On the elastic constant C11, elastic constant C12, density and minimum optical phonon frequency of crystals of two elements

The following table lists 11 crystals of two elements together with their elastic constant C11, elastic constant C12, density and minimum optical phonon frequency, values that were obtained from SevenNet-0 calculations carried out in SevenNet 0.13.0.

\begin{tabular}{lrrrr}
\hline
crystal & C11 (GPa) & C12 (GPa) & density (g/cm³) & min. optical phonon at Γ (cm⁻¹) \\
\hline
KSn2 (cubic Laves) & 40 & 26 & 4.686 & -55 \\
TiCd2 (P6\_3/mmc) & 99 & 43 & 7.530 & 14 \\
Mg2Ag (I4/mmm) & 63 & 46 & 4.365 & 143 \\
Nb7Cu6 (R-3m) & 209 & 143 & 8.689 & 64 \\
CoCu (WC type) & 227 & 132 & 8.894 & 106 \\
InN (wurtzite) & 187 & 91 & 6.652 & 78 \\
ZrZn3 (Cu3Au type) & 139 & 87 & 7.085 & 93 \\
Al2Co (CdI2 type) & 213 & 152 & 4.571 & 187 \\
Ti3Cu2 (I4/mmm) & 142 & 146 & 5.945 & 130 \\
V3Mo2 (R-3m) & 276 & 224 & 7.963 & 127 \\
CrNi4 (I4/m) & 266 & 145 & 8.760 & 174 \\
\hline
\end{tabular}

In most cases, a crystal whose elastic constant C11 is higher than that of another also has the higher elastic constant C12 of the two, though some pairs depart from this pattern. The comparison between CoCu and Ti3Cu2 does not fit this picture. The elastic constant C11 of CoCu is 227 GPa, higher than the 142 GPa of Ti3Cu2, but the elastic constant C12 of CoCu is lower, at 132 GPa compared with 146 GPa.

Where the table of phonon frequencies contains a negative value, this stands for an imaginary frequency. A structure with such a mode is not stable in the form in which it was calculated.